Calculated Young's modulus, electronic permittivity, elastic constant C44 and static permittivity of crystals that contain strontium

We used the unnamed code with PBEsol to calculate the Young's modulus, electronic permittivity, elastic constant C44 and static permittivity of 9 crystals that contain strontium. The table shows the values.

```
crystal             Young's modulus (GPa)  electronic relative permittivity  C44 (GPa)  static relative permittivity
Sr2SiGeN4 (I-4)                     168.5                              5.48      83.80                          14.9
Sr2MgS3 (P-3m1)                      84.8                              5.23      41.47                          13.3
Sr2CdSe2F2 (P-4m2)                   71.7                              4.98      31.41                          11.8
Ba4SrO5 (I4/m)                      102.3                              4.23      36.56                          89.5
SrCaO2 (P-3m1)                      132.7                              3.99      36.55                          14.8
SrCaO2 (P4/mmm)                     165.8                              3.88      63.42                          30.3
Sr4CaO5 (I4/m)                      153.5                              3.87      57.45                          22.8
SrPb2F6 (P-3m1)                      72.0                              3.02      28.68                          19.7
SrAl2Ge2O8 (P-3)                     92.6                              2.82      28.35                           7.6
```

The elastic constant C44 ranges from 28.35 GPa for SrAl2Ge2O8 to 83.80 GPa for Sr2SiGeN4. In general, a higher Young's modulus goes with a higher elastic constant C44, with some exceptions.

The tendency does not hold for SrCaO2 (P-3m1) and Sr2MgS3. Although the Young's modulus of SrCaO2 (P-3m1) is higher (132.7 GPa against 84.8 GPa), its elastic constant C44 is lower (36.55 GPa against 41.47 GPa). A second deviation occurs for SrAl2Ge2O8 and Sr2CdSe2F2. Although the Young's modulus of SrAl2Ge2O8 is higher (92.6 GPa against 71.7 GPa), its elastic constant C44 is lower (28.35 GPa against 31.41 GPa).